The following table holds calculated band gaps for 11 crystals that contain nitrogen. The calculations used G0W0@LDA and were run in ABINIT 10.8.3. Before these calculations, the structures were relaxed with PBE. Unlike the other columns, the mean atomic mass is taken from the formula, not from the calculations.

| crystal | structure | mean atomic mass (u) | band gap (eV) |
|---|---|---|---|
| GaSbN2 | P3m1 | 54.87 | 0.62 |
| ScInPN | P3m1 | 51.19 | 1.75 |
| YScAlN3 | P3m1 | 33.81 | 1.24 |
| Be2InN2Cl | P-6m2 | 32.72 | 2.49 |
| ScN | P6_3/mmc | 29.48 | 1.60 |
| ScN | zinc blende | 29.48 | 3.57 |
| ScBN2 | P3m1 | 20.95 | 2.96 |
| AlN | P6_3/mmc | 20.49 | 4.82 |
| AlN | wurtzite | 20.49 | 5.69 |
| MgSiN2 | P3m1 | 20.10 | 2.88 |
| BN | wurtzite | 12.41 | 6.99 |

No crystal here exceeds BN in band gap, and none falls below GaSbN2. As a tendency, the band gap is smaller in those crystals whose mean atomic mass is higher. Compare ScN (zinc blende) and MgSiN2: the first has the higher mean atomic mass, 29.48 u against 20.10 u, but its band gap is larger, 3.57 eV against 2.88 eV. Similar mean atomic masses, 20.49 u and 20.10 u, go with clearly different band gaps in AlN (wurtzite) and MgSiN2: 5.69 eV and 2.88 eV.